## Point defects in crystals that contain tantalum: outward shift of the neighbours and density of states near the Fermi level

Values of outward shift of the neighbours and density of states near the Fermi level for 13 point defects in crystals that contain tantalum are given below. They were calculated with the unnamed plane-wave code at the PBEsol level.

```
crystal     crystal structure                                               defect  mean outward shift of neighbours (Å)  DOS within 0.4 eV of the Fermi level (states/eV per atom)
TaWC                     P3m1                   W-on-Ta antisite, cell of 27 atoms                                  0.00                                                      0.365
Ta3Nb4VN8                  Cm           Nb vacancy (site 3 of 4), cell of 31 atoms                                  0.10                                                      0.252
TaMo                     Cmmm                         Ta vacancy, cell of 31 atoms                                 −0.07                                                      0.751
TaNb3VN5                 P3m1            N vacancy (site 4 of 5), cell of 39 atoms                                  0.01                                                      0.236
Ti4TaC4                  I4/m                         Ta vacancy, cell of 35 atoms                                  0.07                                                      0.371
TaWN2                    Pmm2                   W-on-Ta antisite, cell of 32 atoms                                  0.00                                                      0.395
TaSn2                  I4/mcm                  Ta-on-Sn antisite, cell of 24 atoms                                 −0.07                                                      0.535
TaNb7As2P6                 Cm           Nb vacancy (site 2 of 7), cell of 31 atoms                                 −0.06                                                      0.457
ZrTaTe2Se2               P2/m                  Zr-on-Se antisite, cell of 24 atoms                                 −0.05                                                      0.531
TiTaNbO6                 C2/m    Nb-on-Ta antisite (site 1 of 2), cell of 36 atoms                                  0.01                                                      0.345
TaNbP2                     Cm            P vacancy (site 4 of 6), cell of 35 atoms                                  0.00                                                      0.308
TaNbSi2C4                P3m1  C vacancy (next to 3 Si and 1 Ta), cell of 31 atoms                                 −0.11                                                      0.435
ZrTaC2                   C2/m                         Ta vacancy, cell of 31 atoms                                  0.11                                                      0.241
```

The highest density of states near the Fermi level is found for the Ta vacancy in TaMo, with 0.751 states/eV per atom. The lowest is found for the N vacancy in TaNb3VN5, with 0.236 states/eV per atom. In most cases, the crystal with the higher density of states near the Fermi level has the smaller outward shift of the neighbours. The tendency does not hold for the Ta vacancy in Ti4TaC4 and the P vacancy in TaNbP2. Here the Ta vacancy in Ti4TaC4 has the higher density of states near the Fermi level, 0.371 states/eV per atom against 0.308 states/eV per atom, but a larger outward shift of the neighbours, 0.07 Å against 0.00 Å. Mean density of states near the Fermi level: 0.294 states/eV per atom for the 3 crystals that contain nitrogen, 0.434 states/eV per atom for the rest.